# Computed shear modulus and density of states near the Fermi level for crystals of two elements

The shear modulus and density of states near the Fermi level below are computed values. We got them with PBEsol in SIESTA, for 12 crystals of two elements.

```
crystal	structure	shear modulus (GPa)	DOS within 0.2 eV of the Fermi level (states/eV per atom)
NaSn3	Cu3Au type	12.14	0.424
CuO	wurtzite	16.78	1.093
Al2Cd	CdI2 type	18.73	0.338
CdTe	rock salt	26.16	0.410
Si5Pb	P3m1	36.40	0.161
YSb	rock salt	39.34	0.147
LaAs	rock salt	43.61	0.117
NbC	zinc blende	63.55	0.501
ScAl3	Cu3Au type	73.66	0.316
MnRh	CsCl type	98.00	0.766
AgRu3	P4/mmm	117.76	1.300
FeNi3	Cu3Au type	119.64	0.717
```

The shear modulus runs from 12.14 GPa for NaSn3 up to 119.64 GPa for FeNi3. What about the density of states near the Fermi level and the shear modulus? In this table I don't see a clear link between them.